With GPAW, the band gaps were computed at the WC level for 16 crystals that contain oxygen, which are collected in the following table. The crystal structures used here had been relaxed beforehand with PBE. The mean atomic mass is not a calculated result but follows directly from the chemical formula.

```
crystal,structure,band gap (eV),mean atomic mass (u)
LiAlO2,P4_12_12,4.5,16
MgTiO3,R-3,3.5,24
AlGaO3,R-3,3.7,29
BaTiSi3O9,P-6c2,3.1,30
Li2NbSbO6,R3,2.9,32
TiNbO4,Cmmm,0.0,34
LuScAl2O6,Pmma,3.7,37
AlGaIn2O6,Cm,1.4,42
LaScO3,P3m1,3.4,46
BaSrGe2O6,P4/mmm,0.0,47
LaTiO3,P3m1,0.0,47
Ti2SnPbO6,P4/mmm,1.3,52
TeO2,P4_32_12,2.7,53
ZrHfO4,I4_1/a,4.2,56
LuScTa2O8,I-4,3.8,59
SrHfO3,Cmcm,3.9,63
```

When the table is divided into the 5 crystals that contain titanium and the rest, mean values of the band gap of 1.6 eV and 3.1 eV are found. No clear relation between the mean atomic mass and the band gap is seen in this table.